Surface energy, ionisation energy, electron affinity and band gap across films that contain aluminium

Each row is one of 12 films that contain aluminium. The columns give surface energy, ionisation energy, electron affinity and band gap. Every value was calculated with PBE, using SIESTA 5.4.2.

| crystal | crystal structure | film | surface energy (J/m²) | ionisation energy (eV) | electron affinity (eV) | band gap (eV) |
|---|---|---|---|---|---|---|
| AlGaS3(001) | C2/m | 20.6 Å | 0.59 | 6.276 | 4.970 | 1.31 |
| AlAuO2(10-10) | P6_3/mmc | 7.6 Å | 1.05 | 4.902 | 4.606 | 0.30 |
| AlGaO3(100) | C2/m | 11.9 Å | 0.55 | 7.110 | 4.124 | 2.99 |
| AlB2N3(100) | I-4m2 | 6.8 Å | 2.28 | 5.436 | 3.893 | 1.54 |
| AlCuTe2(110) | I-42d | 8.6 Å | 0.36 | 4.916 | 3.884 | 1.03 |
| Al2InAs3(11-20) | P3m1 | 8.3 Å | 0.59 | 5.146 | 3.882 | 1.26 |
| AlN(110) | rock salt | 7.2 Å | 3.36 | 4.407 | 3.722 | 0.69 |
| AlP(10-10) | wurtzite | 16.8 Å | 0.84 | 5.491 | 3.683 | 1.81 |
| AlSb(10-10) | wurtzite | 15.2 Å | 0.51 | 4.655 | 3.614 | 1.04 |
| Al2O3(11-20) | R3m | 9.1 Å | 1.69 | 6.720 | 3.505 | 3.22 |
| ScAlN2(11-20) | R-3m | 9.2 Å | 2.70 | 3.579 | 2.637 | 0.94 |
| Y2ScAlN4(11-20) | R3m | 6.6 Å | 1.87 | 2.953 | 1.594 | 1.36 |

The band gap and the ionisation energy tend to rise together. Crystals with a larger band gap mostly have a higher ionisation energy. Y2ScAlN4(11-20) and AlAuO2(10-10) form an exception. Y2ScAlN4(11-20) has a larger band gap (1.36 eV against 0.30 eV). Its ionisation energy is lower all the same (2.953 eV against 4.902 eV). Split the table by whether the crystals contain oxygen. The 3 that do average 2.17 eV in band gap. The rest average 1.22 eV. Al2O3(11-20) has the largest band gap in the table: 3.22 eV. AlAuO2(10-10) has the smallest: 0.30 eV.